## Volumes per atom for a set of crystals of space group P4/mmm that contain thallium

The table lists the volumes per atom of 11 crystals of space group P4/mmm that contain thallium, calculated with PBE in GPAW. The mean atomic mass in the table is fixed by the formula of each crystal, so no calculation is needed for it.

| crystal | mean atomic mass (u) | volume per atom (Å³) |
|---|---|---|
| CsTlIBr2 | 124.8 | 43.4 |
| TlBiSeO | 127.1 | 24.1 |
| GaTlSeS | 96.3 | 23.3 |
| TlBiTeSe | 155.0 | 31.4 |
| MnCrTl2Cl6 | 72.8 | 25.3 |
| CsTlI2Br | 134.2 | 46.4 |
| InTlSeS | 107.6 | 25.3 |
| Tl5ICl4 | 129.1 | 35.5 |
| InTl | 159.6 | 29.0 |
| AlTlH4 | 39.2 | 12.4 |
| AlTlSeS | 85.6 | 23.1 |

On the whole, the mean atomic mass and the volume per atom rise together: where the mean atomic mass is higher, the volume per atom is mostly larger too. Not every pair follows the tendency. InTl has the higher mean atomic mass (159.6 u, compared with 124.8 u for CsTlIBr2), yet its volume per atom is smaller (29.0 Å³, compared with 43.4 Å³). With 46.4 Å³, the volume per atom of CsTlI2Br is the largest in the table. The volume per atom of AlTlH4, 12.4 Å³, is the smallest.